Data on degree of spin polarisation near the Fermi level and net spin moment per atom for crystals that contain platinum

The table below holds the degree of spin polarisation near the Fermi level and net spin moment per atom of 20 crystals that contain platinum, obtained from LDA (VWN) calculations performed in FLEUR MaX-R8.1. Prior relaxation of the structures used PBEsol. The column of mean atomic mass is derived from the formula alone.

| crystal | structure | degree of spin polarisation (%) | net moment per atom (μB) | mean atomic mass (u) |
|---|---|---|---|---|
| Co3PtGeS2 | R-3m | 1.54 | 0.27 | 73 |
| Co3NiCu5Pt | P4mm | 64.79 | 0.53 | 75 |
| Fe3CoNiPt | P4mm | 58.33 | 1.74 | 80 |
| Co2Ni2Pt | R3m | 71.76 | 0.98 | 86 |
| Mn3Pt | Cu3Au type | 11.59 | 0.30 | 90 |
| MnFeNiPt | Cmmm | 11.68 | 1.47 | 91 |
| Ni3Pt | Cu3Au type | 58.11 | 0.52 | 93 |
| MnFePdPt | Cmmm | 26.34 | 1.74 | 103 |
| MnCoPdPt | P4mm | 54.16 | 1.58 | 104 |
| Ni2Pt | CdI2 type | 72.83 | 0.50 | 104 |
| MnCr2Ni2Pt3 | Cmmm | 22.20 | 0.93 | 108 |
| MnFe2Ni2Pt3 | Cmmm | 17.92 | 1.37 | 109 |
| Co3Pt2 | C2/m | 54.54 | 1.17 | 113 |
| CoAgPtRu | Pmmm | 19.65 | 0.69 | 116 |
| MnNi2Pt3Ru2 | Cmmm | 0.09 | 0.29 | 120 |
| CoPdPt | Imm2 | 50.83 | 0.87 | 120 |
| FePt | R-3m | 46.13 | 1.56 | 125 |
| NiPt | WC type | 73.03 | 0.52 | 127 |
| MnPt3 | Cu3Au type | 33.97 | 1.03 | 160 |
| FePt3 | Cmmm | 33.86 | 0.98 | 160 |

The data give no clear link between the degree of spin polarisation near the Fermi level and the net spin moment per atom. A nearly equal degree of spin polarisation near the Fermi level does not imply a similar net spin moment per atom: Mn3Pt and MnFeNiPt show 11.59 % and 11.68 %, but 0.30 μB and 1.47 μB.

Not all of these crystals are known to be synthesisable, and calculations alone cannot settle the question. Some exist only on paper.